### Young's modulus, heat capacity at 300 K and volume per atom across crystals that contain tin

This brief covers 15 crystals that contain tin. The Young's modulus, heat capacity at 300 K and volume per atom in the table come from my PET-OMAD-S calculations in UPET.

```
crystal      structure  Young's modulus (GPa)  isobaric heat capacity at 300 K (J/(K·mol of atoms))  volume per atom (Å³)
Cs2HgSnTe4       I-42m                   21.6                                                  25.9                 37.73
Ge2SnPb          P-4m2                   45.7                                                  24.0                 30.10
CaSn              Cmcm                   56.1                                                  24.8                 29.30
HfSnS4             I-4                   18.3                                                  23.0                 28.00
Y3SnC            Pm-3m                  157.3                                                  22.9                 22.56
Na2AuSn          F-43m                   43.5                                                  26.0                 20.80
YAu2Sn         Heusler                   42.5                                                  25.6                 20.76
Cu2ZnSnS4        I-42m                   74.3                                                  22.9                 19.39
Zr3HfNi4Sn4      P-43m                  177.4                                                  23.8                 18.56
Nb6IrSn           Pm-3                  187.7                                                  24.2                 17.41
HfTi3Ni4Sn4      P-43m                  177.9                                                  23.5                 17.26
WSn3O8            Immm                  191.4                                                  20.6                 12.30
Si3SnC4          P-43m                  347.0                                                  15.1                 11.57
PtSnO4            P2/m                  227.4                                                  18.5                 11.48
MgSnO3             R-3                  195.1                                                  19.2                 11.34
```

Where the Young's modulus is higher, the heat capacity at 300 K is usually lower. CaSn and HfSnS4 do not fit the tendency. With 56.1 GPa against 18.3 GPa, CaSn has the higher Young's modulus, while its heat capacity at 300 K of 24.8 J/(K·mol of atoms) is higher than the 23.0 J/(K·mol of atoms) of HfSnS4.

I find another exception in Nb6IrSn and Cu2ZnSnS4: Nb6IrSn has the higher Young's modulus of the two (187.7 GPa versus 74.3 GPa) and still shows a higher heat capacity at 300 K (24.2 J/(K·mol of atoms) versus 22.9 J/(K·mol of atoms)). The highest heat capacity at 300 K in the table belongs to Na2AuSn, at 26.0 J/(K·mol of atoms), and the lowest to Si3SnC4, at 15.1 J/(K·mol of atoms).